### Calculated mean nearest-neighbour distances of crystals of space group P3m1

The mean nearest-neighbour distances of 16 crystals of space group P3m1 were calculated with PBE by means of VASP 6.6.1. The values are reported in the table below. It should be borne in mind that the mean atomic mass is determined by the chemical formula alone and was not calculated.

```
crystal        mean nearest-neighbour distance (Å)  mean atomic mass (u)
In2CuAu3SnBi2                               2.8019                 157.9
TiCdSb2                                     2.8014                 100.9
InCuTe2                                     2.6751                 108.4
Co7Ag2Sn2Bi                                 2.5763                  89.6
TaGe2Pb2C                                   2.5171                 125.4
Si5Sn3                                      2.4953                  62.1
ZrSiSnS6                                    2.4926                  47.8
FeCoNi9Pt                                   2.4851                  69.8
Al2InAsP2                                   2.4501                  50.9
CrWP2                                       2.3773                  74.4
Al3In3PN5                                   2.0646                  43.9
B3SbP2                                      2.0009                  36.0
MgZnO2                                      1.9959                  30.4
B6Sb2P3N                                    1.9372                  34.6
Al5In2BN8                                   1.8625                  30.5
Al3In2BN6                                   1.8505                  33.8
```

Among the crystals listed, In2CuAu3SnBi2 has the largest mean nearest-neighbour distance, at 2.8019 Å, whereas the smallest mean nearest-neighbour distance, 1.8505 Å, belongs to Al3In2BN6. As a rule, though not without exceptions, the crystals with the larger mean nearest-neighbour distances are also those with the higher mean atomic masses. Comparison of ZrSiSnS6 with CrWP2 shows a departure from this pattern. The mean nearest-neighbour distance of ZrSiSnS6 is larger (2.4926 Å compared with 2.3773 Å), whereas its mean atomic mass is lower (47.8 u compared with 74.4 u). Another deviation is observed for TiCdSb2 and TaGe2Pb2C. Of the two, the larger mean nearest-neighbour distance belongs to TiCdSb2, at 2.8014 Å against 2.5171 Å, whereas the mean atomic mass of TiCdSb2 is lower, at 100.9 u against 125.4 u. A nearly equal mean nearest-neighbour distance is found for TaGe2Pb2C (2.5171 Å) and ZrSiSnS6 (2.4926 Å), whereas the mean atomic mass is 125.4 u for the former and 47.8 u for the latter.